Computed density, mean nearest-neighbour distance and minimum direct gap for a set of crystals that contain boron

The table below lists the density, mean nearest-neighbour distance and minimum direct gap of 16 crystals that contain boron. All values were calculated with PBEsol in VASP.

| crystal | structure | density (g/cm³) | mean nearest-neighbour distance (Å) | minimum direct gap (eV) |
|---|---|---|---|---|
| Ag4BN2Cl | P4/mmm | 6.776 | 1.99 | 0.19 |
| Al4B2As5P | Cm | 3.877 | 2.22 | 0.21 |
| B4As2PN | P-42m | 4.518 | 1.82 | 0.36 |
| Ga5BAs6 | Pmm2 | 5.331 | 2.32 | 0.51 |
| AlGa2BAs4 | Cm | 4.887 | 2.27 | 0.58 |
| AlGaB2P4 | P-42m | 3.226 | 2.11 | 0.61 |
| GaB3P4 | Cm | 3.492 | 2.00 | 0.66 |
| Al2In3BN6 | Cm | 5.681 | 1.85 | 0.90 |
| GaBP2 | P3m1 | 3.801 | 2.07 | 1.00 |
| B5As2P3 | Imm2 | 3.991 | 1.97 | 1.14 |
| B2SbP | P3m1 | 4.944 | 2.03 | 1.15 |
| ScGa2BN4 | P3m1 | 4.852 | 1.82 | 2.52 |
| Ca3LiMgB3N6 | R-3m | 2.690 | 1.72 | 2.66 |
| Na2ZrAlBO6 | R3m | 3.204 | 1.77 | 3.07 |
| HfCdB2O6 | R-3 | 6.289 | 1.55 | 4.44 |
| SrSc2B2O7 | R32 | 2.621 | 1.60 | 4.56 |

Of all crystals in the table, SrSc2B2O7 has the largest minimum direct gap, 4.56 eV, while Ag4BN2Cl has the smallest minimum direct gap, 0.19 eV. In general, the mean nearest-neighbour distance tends to be smaller where the minimum direct gap is larger. This is a tendency, not a strict rule. An exception to this tendency is formed by GaBP2 and B4As2PN. The minimum direct gap of GaBP2 is larger (1.00 eV against 0.36 eV), yet its mean nearest-neighbour distance (2.07 Å) is larger than that of B4As2PN (1.82 Å). If only the 3 crystals that contain oxygen are considered, a mean minimum direct gap of 4.02 eV is obtained, compared with 0.96 eV for the remaining crystals.